**Densities of crystals of the CsCl type**

Values of densities for 10 crystals of the CsCl type are given below. They were calculated with the unnamed code at the PBE level. Mean atomic masses are given from the formula and are not calculation results.

```
crystal  mean atomic mass (u)  density (g/cm³)
LiO                      11.5              2.5
NaI                      74.9              3.7
SrCd                    100.0              5.0
VSi                      39.5              5.0
AlFe                     41.4              5.8
NbSi                     60.5              6.4
AsN                      44.5              6.4
SnTe                    123.2              7.1
CsRe                    159.6             10.9
TaSi                    104.5             11.1
```

Of all crystals listed, TaSi has the highest density (11.1 g/cm³) and LiO the lowest (2.5 g/cm³). Crystals with a higher density mostly have a higher mean atomic mass as well. Compare AlFe with NaI. The density is 5.8 g/cm³ for AlFe and 3.7 g/cm³ for NaI. The mean atomic mass is 41.4 u for AlFe and 74.9 u for NaI, so AlFe has the lower mean atomic mass despite its higher density. NaI is less dense than AlFe even though its atoms are heavier. This is because its atoms take up more room, at 33.5 Å³ per atom against 11.9 Å³.